## Calculated static permittivity, minimum optical phonon frequency, volume per atom and refractive index for crystals of space group Pm-3m

The 6 crystals of space group Pm-3m in the table come with their static permittivity, minimum optical phonon frequency, volume per atom and refractive index. These are PBE results from Quantum ESPRESSO 7.5.

```
crystal  static relative permittivity  min. optical phonon at Γ (cm⁻¹)  volume per atom (Å³)  long-wavelength refractive index
Mg3ZnO4                         14.26                              176                 9.773                             1.944
Na3IO                            7.87                               98                21.189                             1.917
Sr3PbF8                         11.80                               80                17.041                             1.572
Ca3CdF8                          8.95                               39                13.913                             1.544
Mg3CdF8                         12.94                             −169                11.334                             1.521
Mg3PbF8                         30.10                             −196                12.396                             1.589
```

- The volume per atom ranges from 9.773 Å³ for Mg3ZnO4 to 21.189 Å³ for Na3IO.
- On the whole, the static permittivity is lower in crystals whose volume per atom is larger.
- The tendency does not hold for Sr3PbF8 compared with Ca3CdF8. Sr3PbF8 has the larger volume per atom, 17.041 Å³ against 13.913 Å³. Its static permittivity of 11.80 is still higher than the 8.95 of Ca3CdF8.
- Among the entries, 3 contain magnesium. Their volume per atom averages 11.168 Å³, while the other crystals average 17.381 Å³.

With PBE, calculated volumes are usually slightly above measured ones. The densities are correspondingly slightly low. A negative frequency in the table below is an imaginary one. Its presence tells us the structure cannot stay in this form.